Volume per atom and formation energy calculated for crystals of four elements

The volume per atom and formation energy of 13 crystals of four elements, calculated at the r2SCAN+D3(BJ) level with the unnamed code, are listed in the table.

| crystal | volume per atom (Å³) | formation energy (eV/atom) |
|---|---|---|
| Ga12Te9Se2S (P31m) | 28.701 | -0.4657 |
| SiGeSn2O8 (P-1) | 10.113 | -2.0953 |
| MgGeAsP (I2_12_12_1) | 22.946 | -0.3695 |
| KTi2BiO6 (C2/m) | 16.134 | -2.6010 |
| Sr2CaMoO6 (I4/m) | 13.612 | -2.9652 |
| MgZnCdO3 (Cm) | 13.032 | -1.8716 |
| GaAsTeSe2 (R3m) | 23.851 | -0.2858 |
| Zr2HfWO8 (P-4m2) | 10.750 | -3.1931 |
| NbSn2SeS5 (P3m1) | 22.267 | -0.7424 |
| BaCaZr2O6 (P4/mmm) | 14.260 | -3.5446 |
| ZnCd3Te3Se (R3m) | 31.264 | -0.5651 |
| Al3Tl3TeSe5 (Cm) | 28.815 | -0.5472 |
| NbGaRhRu (P4mm) | 14.460 | -0.5130 |

The upper end of the volume per atom range is occupied by ZnCd3Te3Se (31.264 Å³) and the lower end by SiGeSn2O8 (10.113 Å³). A broad positive correlation between formation energy and volume per atom is observed, with a higher formation energy mostly going together with a larger volume per atom. This tendency is not followed by SiGeSn2O8 and BaCaZr2O6. Although the formation energy of SiGeSn2O8 is higher (-2.0953 eV/atom against -3.5446 eV/atom), its volume per atom of 10.113 Å³ is smaller than the 14.260 Å³ of BaCaZr2O6. The 4 crystals that contain tellurium show a mean volume per atom of 28.158 Å³, compared with 15.286 Å³ for the remaining ones.